# Crystals of three elements compared by minimum optical phonon frequency, density and mean nearest-neighbour distance

Here are 8 crystals of three elements with their minimum optical phonon frequency, density and mean nearest-neighbour distance. Every value comes from a vdW-DF2 calculation in SIESTA.

| crystal | structure | min. optical phonon at Γ (cm⁻¹) | density (g/cm³) | mean nearest-neighbour distance (Å) |
|---|---|---|---|---|
| K5NaS3 | P-62m | -64 | 1.7 | 3.008 |
| Li4BrCl3 | Cmmm | 82 | 2.4 | 2.638 |
| Ca2NCl | R-3m | 122 | 2.7 | 2.613 |
| Ti2GeO6 | C2 | 95 | 2.8 | 1.819 |
| CaClF | P4/nmm | 130 | 2.8 | 2.614 |
| ScAlO3 | R3m | 194 | 3.6 | 1.959 |
| SrClF | P4/nmm | 102 | 3.7 | 2.755 |
| BaClF | P4/nmm | 80 | 4.2 | 2.903 |

Mean nearest-neighbour distance and minimum optical phonon frequency roughly move against each other: where the mean nearest-neighbour distance is larger, the minimum optical phonon frequency is mostly lower. The trend fails for CaClF and Ti2GeO6. CaClF leads in mean nearest-neighbour distance, 2.614 Å to 1.819 Å, and yet its minimum optical phonon frequency of 130 cm⁻¹ is higher than the 95 cm⁻¹ of Ti2GeO6. The highest minimum optical phonon frequency belongs to ScAlO3, at 194 cm⁻¹, and the lowest minimum optical phonon frequency to K5NaS3, at -64 cm⁻¹.

Look for negative entries in the phonon frequencies. Those are imaginary frequencies written with a minus sign, and they tell us the structure isn't stable as it stands.